For 10 point defects in crystals that contain hafnium, the maximum gap near the Fermi level and distance to the site's neighbours were calculated with r2SCAN in GPAW 26.7.0. The values are given below.

| crystal | crystal structure | defect | max. gap near the Fermi level (eV) | mean distance to neighbours (Å) |
|---|---|---|---|---|
| ZrHfGe2O8 | I-4 | In-doped, cell of 24 atoms | 4.60 | 2.03 |
| HfO2 | rutile | 25% F | 3.61 | 2.29 |
| HfS2 | I-42d | 25% Al | 1.75 | 2.25 |
| HfSiC2 | R3m | Ta-doped, cell of 28 atoms | 1.43 | 2.04 |
| ZrHfS4 | – | 16.7% Ta, sheet | 1.35 | 2.47 |
| HfSeS | – | I-doped, sheet, cell of 27 atoms | 1.29 | 3.02 |
| Hf3SeS5 | – | 5% As, sheet | 1.19 | 2.68 |
| HfCoBi | half-Heusler | Ru-doped, cell of 24 atoms | 0.81 | 2.73 |
| Hf3N4 | I-43d | Ge-doped, cell of 28 atoms | 0.56 | 2.56 |
| HfCu2Te3 | C2/m | Ag-doped, cell of 24 atoms | 0.29 | 2.86 |

The largest distance to the site's neighbours in the table is found for I-doped HfSeS (3.02 Å), the smallest for In-doped ZrHfGe2O8 (2.03 Å). Where the maximum gap near the Fermi level is larger, the distance to the site's neighbours is mostly smaller. An exception is I-doped HfSeS: its maximum gap near the Fermi level is larger than that of Ge-doped Hf3N4 (1.29 eV against 0.56 eV), yet its distance to the site's neighbours is larger (3.02 Å against 2.56 Å).